## Computed lattice parameter a and Debye temperature for a set of crystals of space group Im-3m

The table below lists the lattice parameter a and Debye temperature of 18 crystals of space group Im-3m. All values were calculated with PBEsol in Quantum ESPRESSO.

```
crystal	a (Å)	elastic Debye temperature (K)
TiRu4Si3	5.87	573
Sc4Cu3Ag	6.51	341
Sc3TiRu4	6.26	414
Ta7W	6.52	262
CsRb3Cl4	7.88	187
Cs4ICl3	8.42	148
TaW7	6.33	374
Cs4IBr3	8.63	134
Al4Rh3Ir	5.95	463
Cs3RbCl4	8.05	172
TiAl3Ru4	5.99	506
YSc3Ag4	6.87	269
Al4Ni3Pt	5.85	417
ScZr3Ru4	6.43	407
Mg4AuRh3	6.23	355
Cs4I3Br	8.90	124
Sc3ZrRu4	6.36	398
Ti3Ru4Si	6.01	530
```

- The lattice parameter a and the Debye temperature mostly move in opposite directions. A crystal with a larger lattice parameter a usually has a lower Debye temperature.
- Compare ScZr3Ru4 and Mg4AuRh3: the lattice parameter a is larger for ScZr3Ru4 (6.43 Å as opposed to 6.23 Å), yet the Debye temperature of ScZr3Ru4 is higher, at 407 K against 355 K.
- Of the crystals in the table, TiRu4Si3 has the highest Debye temperature, at 573 K, and Cs4I3Br has the lowest, at 124 K.